# Crystals of the CsCl type: lattice parameter a, Poisson's ratio and bulk modulus

Calculations with PBE, carried out in VASP, yielded the lattice parameter a, Poisson's ratio and bulk modulus of the 12 crystals of the CsCl type shown in the table.

| crystal | a (Å) | Poisson's ratio | bulk modulus (GPa) |
|---|---|---|---|
| CdCu | 3.21 | 0.36 | 87.42 |
| GaIr | 3.06 | 0.41 | 218.06 |
| LiPd | 2.99 | 0.32 | 74.23 |
| TiAu | 3.27 | 0.38 | 133.79 |
| SrTl | 4.12 | 0.25 | 25.18 |
| RbF | 3.45 | 0.33 | 28.91 |
| PtGe | 3.19 | 0.47 | 141.38 |
| ScGa | 3.36 | 0.32 | 76.59 |
| HfCo | 3.16 | 0.32 | 147.80 |
| CuRh | 2.98 | 0.38 | 184.25 |
| RbCl | 4.00 | 0.28 | 16.72 |
| LiPt | 2.95 | 0.31 | 110.39 |

A higher Poisson's ratio is in general accompanied by a higher bulk modulus. One departure is seen for RbF, whose Poisson's ratio of 0.33 is higher than the 0.31 of LiPt, while its bulk modulus of 28.91 GPa is lower than the 110.39 GPa of LiPt.

A further exception is formed by CdCu and HfCo: CdCu has the higher Poisson's ratio of the two (0.36 against 0.32), yet its bulk modulus is lower than that of HfCo (87.42 GPa against 147.80 GPa). Among the crystals listed, PtGe has the highest Poisson's ratio, at 0.47, and SrTl the lowest, at 0.25.